I calculated the effective electron mass and elastic constant C11 of 14 crystals that contain phosphorus with LDA, using CP2K, and collected the results in the following table.

| crystal | structure | electron mass (mₑ) | C11 (GPa) |
|---|---|---|---|
| Zn2SiGeP4 | I-4 | 0.56 | 146.85 |
| Ga4Sb2AsP | I-4 | 0.03 | 107.10 |
| Al3As2P | P3m1 | 0.34 | 147.23 |
| Al4AsP3 | I-42m | 0.31 | 128.16 |
| Al3P2N | I-4m2 | 0.25 | 210.09 |
| InBPN | P-6m2 | 0.21 | 340.09 |
| Al4SbAsP2 | P-42m | 0.22 | 114.25 |
| Ca2PBr | P-6m2 | 0.70 | 49.88 |
| GaBP2 | P-6m2 | 0.29 | 265.82 |
| Al3SbAsP | P3m1 | 0.33 | 130.18 |
| Al4GaInP6 | P3m1 | 0.33 | 156.34 |
| Ga4AsP3 | I-42m | 0.35 | 136.17 |
| AlBPN | P-6m2 | 0.19 | 441.23 |
| InP | zinc blende | 0.04 | 100.22 |

AlBPN had the highest elastic constant C11 of all the crystals, 441.23 GPa, whereas the elastic constant C11 of Ca2PBr was the lowest, 49.88 GPa. I looked for a link between effective electron mass and elastic constant C11 but found none that was clear in these data. The mean elastic constant C11 was 349.05 GPa for the 3 crystals that contain boron and 129.68 GPa for the remaining ones.